Calculated band gaps of crystals of space group P2_12_12_1

In this exercise we work with 6 crystals of space group P2_12_12_1, whose band gaps were computed at the PBEsol level in CP2K 2026.2. Mean atomic masses need no calculation of this kind, since they follow from the formula.

\begin{tabular}{lrr}
\hline
crystal & band gap (eV) & mean atomic mass (u) \\
\hline
TiVO4 & 0.0 & 27.13 \\
TiSnO4 & 2.6 & 38.43 \\
BaSiO3 & 4.5 & 42.68 \\
HfTiO4 & 2.6 & 48.39 \\
BaGeO3 & 3.4 & 51.59 \\
PdSeS & 0.0 & 72.48 \\
\hline
\end{tabular}

Comparing mean atomic mass with band gap row by row, no consistent pattern appears.